## Net spin moment per atom and maximum zone-centre phonon frequency without LO shift of crystals that contain potassium

The following table covers 7 crystals that contain potassium and gives their net spin moment per atom and maximum zone-centre phonon frequency without LO shift as calculated with PBE in the unnamed code.

| crystal | structure | net moment per atom (μB) | max. phonon at Γ, no LO shift (cm⁻¹) |
|---|---|---|---|
| RbK2Mn2F7 | I4/mmm | 0.833 | 380.9 |
| K2MgMnF6 | C2/m | 0.500 | 424.5 |
| K2MgFeF6 | C2/m | 0.400 | 430.1 |
| KLaCr2O6 | P4/mmm | 0.400 | 535.1 |
| KBa3Ru2O9 | P6_3/mmc | 0.333 | 747.9 |
| KTi2FeO6 | P4/mmm | 0.500 | 759.2 |
| KHf2TiO6 | Fm-3m | 0.100 | 868.5 |

A larger net spin moment per atom usually goes with a lower maximum zone-centre phonon frequency without LO shift in this set. KTi2FeO6 and K2MgFeF6 go the other way. KTi2FeO6 has the larger net spin moment per atom, 0.500 μB against 0.400 μB, and still its maximum zone-centre phonon frequency without LO shift is higher, 759.2 cm⁻¹ against 430.1 cm⁻¹. Splitting the table, the 4 crystals that contain oxygen give a mean maximum zone-centre phonon frequency without LO shift of 727.7 cm⁻¹, the remaining ones 411.8 cm⁻¹. KHf2TiO6 has the highest maximum zone-centre phonon frequency without LO shift in the table, at 868.5 cm⁻¹, and RbK2Mn2F7 the lowest, at 380.9 cm⁻¹.